### Calculated volume per atom, transverse speed of sound and shear modulus for crystals of four elements

What this table holds is the volume per atom, transverse speed of sound and shear modulus of 6 crystals of four elements. None of it is measured: every value comes from MACE-MPA-0 calculations run in MACE 0.3.16.

```json
[
  {"crystal": "NaLiAl2Se4", "structure": "C222_1", "volume per atom (Å³)": 25.99, "transverse speed of sound (km/s)": 1.6, "shear modulus (GPa)": 8.22},
  {"crystal": "CuGe3TeSe3", "structure": "P4/mmm", "volume per atom (Å³)": 22.24, "transverse speed of sound (km/s)": 2.3, "shear modulus (GPa)": 31.77},
  {"crystal": "Ga3BP3N", "structure": "Amm2", "volume per atom (Å³)": 16.01, "transverse speed of sound (km/s)": 2.9, "shear modulus (GPa)": 36.23},
  {"crystal": "La2LuAlO6", "structure": "R3", "volume per atom (Å³)": 14.03, "transverse speed of sound (km/s)": 2.7, "shear modulus (GPa)": 50.80},
  {"crystal": "TiSiN2O", "structure": "Cm", "volume per atom (Å³)": 13.20, "transverse speed of sound (km/s)": 4.3, "shear modulus (GPa)": 56.48},
  {"crystal": "Ta2V3CN4", "structure": "P3m1", "volume per atom (Å³)": 9.82, "transverse speed of sound (km/s)": 3.0, "shear modulus (GPa)": 87.23}
]
```

Of all the crystals here, the shear modulus is highest for Ta2V3CN4 (87.23 GPa) and lowest for NaLiAl2Se4 (8.22 GPa). Sort the crystals by volume per atom and then by shear modulus, and the second order is exactly the first one reversed, with no exceptions. The mean shear modulus is 59.98 GPa for the 3 crystals that contain nitrogen and 30.26 GPa for all the rest.